For 6 crystals that contain calcium I calculated the band gaps with PBEsol, using Elk 10.4.9, and collected the results below. Structures: relaxed earlier with HSE06, then used as they were. The mean atomic mass is simply taken from each formula and isn't part of the calculated results.

| crystal | mean atomic mass (u) | band gap (eV) |
|---|---|---|
| CaSnO3 (cubic perovskite) | 41.4 | 1.7 |
| SrCaO2 (R-3m) | 39.9 | 3.3 |
| CaGeO3 (cubic perovskite) | 32.1 | 0.9 |
| Ca2SiGeO6 (Fm-3m) | 27.7 | 2.2 |
| Ca2MgO3 (P-3m1) | 25.4 | 3.9 |
| CaSiO3 (cubic perovskite) | 23.2 | 4.0 |

There is a rough inverse trend. A larger band gap usually comes with a lower mean atomic mass. CaSnO3 and CaGeO3 go against this. CaSnO3 has the larger band gap of the two (1.7 eV against 0.9 eV), yet its mean atomic mass is higher: 41.4 u against 32.1 u. With only one element changing down its group, the band gap goes up and down: CaSiO3 4.0 eV, CaGeO3 0.9 eV, CaSnO3 1.7 eV.